# Summary of band gap and electron affinity in films that contain aluminium

The table lists band gap and electron affinity for 9 films that contain aluminium, calculated with LDA in SIESTA.

```
crystal               crystal structure                    film  band gap (eV)  electron affinity (eV)
TaAlO4(100)                       I-4m2                   5.7 Å           1.72                     4.6
InAlN2(110)                       I-42d                   6.6 Å           1.13                     4.3
Al2Ga2In2Sb3As3(100)                  –  8 Å, Sb at the surface           0.42                     4.0
AlP(11-20)                     wurtzite                   7.7 Å           1.82                     4.0
Al2S3(10-10)                       R-3c                   5.2 Å           2.65                     3.8
GaAlN2(11-20)                      P3m1                   7.8 Å           2.28                     3.6
Sc2AlN3(001)                       Cmcm                   6.5 Å           0.60                     3.1
NaAlSeS(11-20)                      R3m                   9.0 Å           1.81                     3.0
ScAlN2(110)                      P4/mmm                   8.5 Å           1.17                     2.6
```

The band gap and the electron affinity show no clear relation in this table. TaAlO4(100) shows the largest electron affinity here (4.6 eV), while ScAlN2(110) shows the smallest (2.6 eV).